### Comparing point defects in crystals that contain aluminium by distance to the site's neighbours and change in volume per atom

For 11 point defects in crystals that contain aluminium we calculated the distance to the site's neighbours and change in volume per atom with r2SCAN in the unnamed code, and the results are in the table below.

| crystal | crystal structure | defect | mean distance to neighbours (Å) | change in volume (%) |
|---|---|---|---|---|
| Al2Cu | I4/mcm | 3.12% Ni | 2.853 | -0.95 |
| Ti2Al2RhIrRu2 | I4mm | Ni-doped, cell of 32 atoms | 2.788 | -0.53 |
| ScAlIn2N4 | P-42m | Si-doped, cell of 32 atoms | 1.784 | -0.33 |
| Al8SbAs7 | C2 | Ga-doped, cell of 32 atoms | 2.501 | -0.06 |
| AlP | NiAs type | 2.78% Si | 2.577 | 0.38 |
| Al3Ga2Sb5 | C2 | Si-doped, cell of 30 atoms | 2.642 | 0.62 |
| AlIr | CsCl type | 12.5% Ge | 2.594 | 0.97 |
| AlCuSe2 | I-42d | Sn-doped, cell of 32 atoms | 2.590 | 1.68 |
| TiAlRu2 | P4/mmm | 12.5% Ag | 2.715 | 1.81 |
| V2AlC | P6_3/mmc | P-doped, cell of 32 atoms | 2.172 | 3.18 |
| Al2NiCu | P4/mmm | 25% Ag | 2.767 | 3.27 |

The change in volume per atom and the distance to the site's neighbours show no obvious trend against each other in this set.